Properties of crystals of space group P4/mmm: minimum direct gaps

Calculations with PBEsol, performed in FLEUR, provide the minimum direct gaps of the 11 crystals of space group P4/mmm shown below. The geometries come from an earlier relaxation with PBE. The chemical formula fixes the mean atomic mass, so this quantity requires no calculation.

| crystal | minimum direct gap (eV) | mean atomic mass (u) |
|---|---|---|
| SrCaZr2O6 | 3.6 | 40.6 |
| Li2TaNbO6 | 2.0 | 38.4 |
| K2TaNbO6 | 1.9 | 44.8 |
| K2BrCl | 4.1 | 48.4 |
| Sr2HfTiO6 | 2.0 | 49.8 |
| CsBaBr2Cl | 4.2 | 93.1 |
| Ca2ZrTiO6 | 1.9 | 31.5 |
| Na2TaNbO6 | 2.0 | 41.6 |
| CsSnBr2Cl | 0.6 | 89.4 |
| BaSrZr2O6 | 3.4 | 50.3 |
| Na2BrCl | 3.3 | 40.3 |

At 4.2 eV, CsBaBr2Cl has the largest minimum direct gap in the table, and CsSnBr2Cl, at 0.6 eV, has the smallest. No clear relation between the mean atomic mass and the minimum direct gap is apparent in this table.

Such calculations leave open whether all the crystals listed can be made, and some exist only as theoretical structures.